### Table of mean nearest-neighbour distance, ionisation energy and band gap for films with (100) faces

For 12 films with (100) faces, the mean nearest-neighbour distance, ionisation energy and band gap were calculated with PBEsol using GPAW, and the results are collected in the table below.

| crystal | crystal structure | film | mean nearest-neighbour distance (Å) | ionisation energy (eV) | band gap (eV) |
|---|---|---|---|---|---|
| Cs5Br4Cl(100) | I4/m | 22.6 Å | 3.4851 | 5.46 | 4.08 |
| TiO2(100) | C2/m | 11.6 Å | 1.8462 | 6.10 | 1.74 |
| Ga2SeS(100) | Pmn2_1 | 3.7 Å | 2.3622 | 5.79 | 1.13 |
| ZrS2(100) | Pca2_1 | 6.4 Å | 2.4142 | 4.26 | 1.13 |
| Al3As2P(100) | I-4m2 | 7.9 Å | 2.3942 | 5.47 | 1.08 |
| AlIn4SbP4(100) | I-4 | 9.3 Å | 2.4897 | 4.57 | 0.88 |
| YAgTe2(100) | P-42_1m | 13.8 Å | 2.8161 | 5.36 | 0.85 |
| Ga3In2As5(100) | C2 | 9.2 Å | 2.5445 | 4.68 | 0.68 |
| In3SbAsP(100) | Imm2 | 8.7 Å | 2.6096 | 4.70 | 0.64 |
| Ba5P4(100) | Pnma | 8.3 Å | 2.9174 | 2.15 | 0.59 |
| Ga3SbAs2(100) | I-4m2 | 10.3 Å | 2.4877 | 4.67 | 0.50 |
| BaMgGe(100) | P4/nmm | 4.6 Å | 2.8524 | 2.06 | 0.25 |

Crystals with a larger band gap generally have a higher ionisation energy as well, although the trend is not without exceptions. ZrS2(100) and In3SbAsP(100) go against this tendency. ZrS2(100) has the larger band gap (1.13 eV against 0.64 eV), yet its ionisation energy is lower (4.26 eV against 4.70 eV). A second departure from the trend is found for Cs5Br4Cl(100) and Ga2SeS(100). Although the band gap of Cs5Br4Cl(100) is larger (4.08 eV compared with 1.13 eV), its ionisation energy is lower, at 5.46 eV against 5.79 eV for Ga2SeS(100).